Crystals that contain bromine and their calculated band gaps

The following table reports calculated band gaps for 7 crystals that contain bromine. The calculations were made with PBE, and FLEUR was used throughout. Before these calculations, the structures were relaxed with a different method, PBEsol. The values of mean atomic mass are taken from the formula of each crystal and were not calculated.

```
crystal,structure,band gap (eV),mean atomic mass (u)
CsSrBr3,cubic perovskite,4.316,92.0
La2Br5Cl,Pm,3.223,89.1
CsSnIBrCl,P4/mmm,0.000,98.8
La2BrCl5,Pm,3.693,66.9
KBr,rock salt,4.501,59.5
Ag3IBr2,I4/mmm,0.562,101.7
Tl3IBr2,P-6m2,1.715,150.0
```

As a rule, the band gap and the mean atomic mass move in opposite directions in this table, although individual crystals may depart from this. The tendency does not hold for Tl3IBr2 and CsSnIBrCl. With a band gap of 1.715 eV, Tl3IBr2 lies above CsSnIBrCl at 0.000 eV, yet the mean atomic mass of Tl3IBr2 is higher, with 150.0 u against 98.8 u.